A comparison of density of states near the Fermi level, degree of spin polarisation near the Fermi level and maximum atomic spin moment across crystals that contain manganese

Calculations with revPBE, performed in SIESTA 5.4.2, provide the density of states near the Fermi level, degree of spin polarisation near the Fermi level and maximum atomic spin moment of the 8 crystals that contain manganese gathered in the following table. Structural relaxation had been carried out beforehand with PBE, and these structures were used without change.

| crystal | DOS within 0.2 eV of the Fermi level (states/eV per atom) | degree of spin polarisation (%) | max. spin moment of an atom (μB) |
|---|---|---|---|
| LiMnO2 (R-3m) | 0.7 | 99.5 | 3.72 |
| MnNi6Pt (P4/mmm) | 1.4 | 56.0 | 3.29 |
| Mn6Cd2CN (P4/mmm) | 0.6 | 36.0 | 3.19 |
| VMnN2 (R-3m) | 0.6 | 11.0 | 2.89 |
| Ba2MnCoO6 (P4/mmm) | 0.6 | 24.6 | 2.49 |
| Mn3Zn2Cr3C2 (P-4m2) | 0.8 | 0.6 | 2.47 |
| VMnP2 (P-3m1) | 0.7 | 8.9 | 1.90 |
| Mn2AlB2 (Cmmm) | 0.5 | 35.7 | 0.43 |

A higher degree of spin polarisation near the Fermi level generally goes along with a larger maximum atomic spin moment in this set. An example of an exception is provided by Mn2AlB2 and VMnN2. The degree of spin polarisation near the Fermi level is higher for Mn2AlB2 (35.7 %) than for VMnN2 (11.0 %), but the maximum atomic spin moment is smaller for Mn2AlB2, at 0.43 μB against 2.89 μB. Although the degree of spin polarisation near the Fermi level of Mn6Cd2CN (36.0 %) is close to that of Mn2AlB2 (35.7 %), the maximum atomic spin moment is quite different: 3.19 μB for Mn6Cd2CN against 0.43 μB for Mn2AlB2.